Minimum optical phonon frequency, entropy at 298 K, minimum direct gap and effective hole mass of crystals that contain silicon

Calculations with PBEsol, performed in VASP, provide the minimum optical phonon frequency, entropy at 298 K, minimum direct gap and effective hole mass of the 15 crystals that contain silicon tabulated below.

```
crystal            min. optical phonon at Γ (cm⁻¹)  entropy at 298 K (J/(K·mol of atoms))  minimum direct gap (eV)  hole mass (mₑ)
SiSe2 (P4_12_12)                              38.2                                   34.3                    2.029           0.495
Cu2HgSiS4 (I-42m)                             44.2                                   31.6                    0.501           0.332
MgSiAs2 (I-42d)                               71.0                                   29.7                    1.061           0.217
Si5Sn3 (P-43m)                                65.0                                   28.4                    0.528           0.159
Si2As2O (Cmc2_1)                              68.6                                   24.7                    1.206           0.608
Cu2SiO3 (Cmc2_1)                              64.8                                   22.5                    1.500           1.759
Si2P2O (Cmc2_1)                               95.2                                   19.2                    1.485           0.684
SnSiO4 (I4_1/amd)                            128.1                                   15.7                    2.241           2.423
ZrSiO4 (I4_1/a)                              197.8                                   13.2                    4.372           1.467
Si2GeSnO8 (Cmmm)                             154.7                                   12.5                    2.485           1.339
Si3SnC4 (P-43m)                              216.8                                   11.4                    1.768           0.602
TiSi3O8 (Cmmm)                               141.8                                   10.4                    1.707           1.496
Si3GeO8 (Immm)                               201.2                                    9.7                    3.802           1.239
Si3GeO8 (Cmmm)                               200.4                                    9.5                    3.851           1.242
Si3C5 (P-43m)                                375.3                                    7.3                    1.264           0.472
```

The highest entropy at 298 K in the table belongs to SiSe2 (34.3 J/(K·mol of atoms)), whereas the lowest entropy at 298 K is found for Si3C5 (7.3 J/(K·mol of atoms)). The entropy at 298 K and the minimum optical phonon frequency show a broad tendency to run in opposite directions. Crystals with a higher entropy at 298 K mostly have a lower minimum optical phonon frequency. A counterexample is provided by MgSiAs2 and Cu2SiO3. The former has the higher entropy at 298 K, 29.7 J/(K·mol of atoms) as opposed to 22.5 J/(K·mol of atoms), but the higher minimum optical phonon frequency, 71.0 cm⁻¹ as opposed to 64.8 cm⁻¹. A comparison of group means shows that the 3 crystals that contain germanium average 10.6 J/(K·mol of atoms) in entropy at 298 K, and the others 20.7 J/(K·mol of atoms).